Calculated electron affinity, ionisation energy and band gap of films that contain oxygen

This table gives calculated values of electron affinity, ionisation energy and band gap for 8 films that contain oxygen. The calculations were done with LAK in VASP. A separate method, PBEsol, was used to relax the crystal structures before these calculations were run.

| crystal | crystal structure | film | electron affinity (eV) | ionisation energy (eV) | band gap (eV) |
|---|---|---|---|---|---|
| CaMnO3(100) | Pnma | 7.9 Å | 5.722 | 6.255 | 0.53 |
| Cu2O(111) | Pn-3m | 9.8 Å | 4.103 | 4.893 | 0.79 |
| CdSnO3(001) | C2/m | 14.1 Å | 5.804 | 7.254 | 1.45 |
| GeSnO4(001) | – | 8 Å, O at the surface | 6.074 | 7.672 | 1.60 |
| ZrO2(100) | P4_2/nmc | 3.6 Å | 2.330 | 6.471 | 4.14 |
| SiO2(0001) | P3_121 | 9.1 Å | 4.532 | 8.761 | 4.23 |
| LiAlO2(001) | P4_12_12 | 9.4 Å | 2.246 | 6.677 | 4.43 |
| Al2O3(0001) | R-3c | 10.8 Å | 1.472 | 7.050 | 5.58 |

The largest band gap in this table is that of Al2O3(0001), 5.58 eV, while the smallest is that of CaMnO3(100), 0.53 eV. As a rule, crystals with a larger band gap have a smaller electron affinity, though there are exceptions. Compared with CaMnO3(100), GeSnO4(001) has the larger band gap (1.60 eV against 0.53 eV), yet its electron affinity of 6.074 eV is larger than the 5.722 eV of CaMnO3(100).